We start from 10 point defects in crystals that contain niobium. For each of them the table gives the change in volume per atom and distance to the site's neighbours, calculated at the PBE+D3(BJ) level with VASP 6.6.1.

```json
[
  {"crystal": "Nb4Se3S5", "crystal structure": "P3m1", "defect": "20% Cl", "change in volume (%)": 0.3, "mean distance to neighbours (Å)": 2.53},
  {"crystal": "NbWSe2S2", "crystal structure": "P-6m2", "defect": "25% Sb", "change in volume (%)": 3.5, "mean distance to neighbours (Å)": 2.70},
  {"crystal": "NbCl4", "crystal structure": "C2/m", "defect": "Te-doped, cell of 30 atoms", "change in volume (%)": 2.1, "mean distance to neighbours (Å)": 2.69},
  {"crystal": "NbMoSe4", "crystal structure": "P-6m2", "defect": "6.25% Bi", "change in volume (%)": 1.0, "mean distance to neighbours (Å)": 2.89},
  {"crystal": "Nb2WMoS8", "crystal structure": "P3m1", "defect": "16.7% Ta", "change in volume (%)": 0.2, "mean distance to neighbours (Å)": 2.45},
  {"crystal": "TaNbSe2S2", "crystal structure": "P3m1", "defect": "Cl-doped, cell of 24 atoms", "change in volume (%)": 0.6, "mean distance to neighbours (Å)": 2.59},
  {"crystal": "NbWS4", "crystal structure": "P-6m2", "defect": "25% Cl", "change in volume (%)": 0.5, "mean distance to neighbours (Å)": 2.51},
  {"crystal": "NbWTeSe3", "crystal structure": "P3m1", "defect": "Br-doped, cell of 24 atoms", "change in volume (%)": -0.7, "mean distance to neighbours (Å)": 2.62},
  {"crystal": "NbW2MoSe8", "crystal structure": "Pmm2", "defect": "Te-doped, cell of 24 atoms", "change in volume (%)": 1.4, "mean distance to neighbours (Å)": 2.71},
  {"crystal": "NbVW2S8", "crystal structure": "Pmm2", "defect": "12.5% As", "change in volume (%)": 0.3, "mean distance to neighbours (Å)": 2.68}
]
```

Compare the change in volume per atom with the distance to the site's neighbours: where one is larger, the other is usually larger too. The tendency does not hold for NbWS4 with 25% Cl and Br-doped NbWTeSe3. The change in volume per atom of NbWS4 with 25% Cl is larger, 0.5 % against -0.7 %, but its distance to the site's neighbours, 2.51 Å, is smaller than that of Br-doped NbWTeSe3, 2.62 Å. Another case that goes against the trend involves NbWSe2S2 with 25% Sb and NbMoSe4 with 6.25% Bi. Although the change in volume per atom of NbWSe2S2 with 25% Sb (3.5 %) is larger than that of NbMoSe4 with 6.25% Bi (1.0 %), the distance to the site's neighbours of NbWSe2S2 with 25% Sb (2.70 Å) is smaller than that of NbMoSe4 with 6.25% Bi (2.89 Å). The 6 crystals that contain sulfur have a mean distance to the site's neighbours of 2.58 Å, the others one of 2.73 Å.